Work function and density of states near the Fermi level for a set of films with (100) faces

This entry collects calculated values of the work function and density of states near the Fermi level for 15 films with (100) faces. All calculations were carried out in VASP at the r2SCAN level. All structures used here were previously relaxed with PBEsol.

| crystal | crystal structure | film | work function (eV) | DOS within 0.2 eV of the Fermi level (states/eV per atom) |
|---|---|---|---|---|
| MgAg3(100) | I4/mmm | 8.1 Å | 4.000 | 0.298 |
| ZrHfTi4N6(100) | C2/m | 4.6 Å | 3.344 | 0.460 |
| BaAl4(100) | I4/mmm | 13.6 Å | 3.478 | 0.329 |
| Ti2SiGe3(100) | C2 | 8.6 Å | 4.264 | 0.450 |
| FeCo8(100) | I4/mmm | 3.7 Å | 4.256 | 0.986 |
| VNi3(100) | I4/mmm | 5.2 Å | 4.684 | 1.359 |
| Co2NiSi6(100) | I4/mmm | 5.6 Å | 4.977 | 0.481 |
| TiNbSi4(100) | Pmma | 7.1 Å | 4.532 | 0.419 |
| HfSi2(100) | Cmcm | 3.7 Å | 4.527 | 0.619 |
| InAgBi(100) | Imm2 | 8.0 Å | 4.050 | 0.342 |
| TaVN(100) | P4/nmm | 7.6 Å | 3.820 | 0.678 |
| HfTiSi3Ge(100) | C2 | 6.5 Å | 4.149 | 0.501 |
| Sc2Ni2Sn(100) | P4/mbm | 7.0 Å | 3.443 | 0.635 |
| YTiGe(100) | P4/nmm | 4.0 Å | 3.252 | 1.676 |
| NiPtSi2(100) | Pmn2_1 | 5.2 Å | 4.770 | 0.405 |

Among the crystals listed, YTiGe(100) has the highest density of states near the Fermi level, at 1.676 states/eV per atom, and MgAg3(100) the lowest, at 0.298 states/eV per atom. Comparing the work function with the density of states near the Fermi level across the table reveals no evident trend.